## Computed lattice parameter c, mean nearest-neighbour distance and density for crystals of space group P-31m

For 10 crystals of space group P-31m, we calculated the lattice parameter c, mean nearest-neighbour distance and density with SevenNet-0, using SevenNet. The results are collected in the table below. The mean atomic mass listed alongside is simply derived from each formula.

| crystal | c (Å) | mean atomic mass (u) | mean nearest-neighbour distance (Å) | density (g/cm³) |
|---|---|---|---|---|
| Nb2N | 5.00 | 67 | 2.17 | 8.027 |
| Nb6CN2 | 5.03 | 66 | 2.19 | 7.860 |
| Nb6C5N | 5.38 | 53 | 2.24 | 7.697 |
| Sn6O | 5.47 | 104 | 2.43 | 7.397 |
| ZrGe2O6 | 4.62 | 37 | 1.94 | 5.670 |
| TiNb2Mn3P6 | 6.01 | 49 | 2.42 | 5.468 |
| BaSb2O6 | 5.85 | 53 | 2.10 | 5.375 |
| CaSb2O6 | 5.12 | 42 | 2.07 | 5.035 |
| Na5Pb2O6 | 6.48 | 48 | 2.19 | 5.002 |
| Li2SnF6 | 4.62 | 27 | 2.02 | 4.008 |

Broadly, where the density is higher, the mean atomic mass is higher too. Compare Nb6CN2 and Sn6O. Nb6CN2 has the higher density, 7.860 g/cm³ against 7.397 g/cm³, yet the mean atomic mass of Nb6CN2, at 66 u, is lower than the 104 u of Sn6O. Sn6O has heavier atoms than Nb6CN2, yet it is less dense. The reason is the volume per atom, which is 23.36 Å³ for Sn6O and 14.02 Å³ for Nb6CN2. Another case runs against the tendency as well. Although the density of ZrGe2O6 (5.670 g/cm³) is higher than that of BaSb2O6 (5.375 g/cm³), the mean atomic mass of ZrGe2O6 is lower than that of BaSb2O6, with 37 u against 53 u. Since density is the mean atomic mass divided by the volume per atom, the more spacious packing of BaSb2O6 (16.37 Å³, against 10.82 Å³ for ZrGe2O6) explains why it is less dense despite its heavier atoms. Of all the entries, Nb2N reaches the highest density (8.027 g/cm³), while Li2SnF6 has the lowest density (4.008 g/cm³).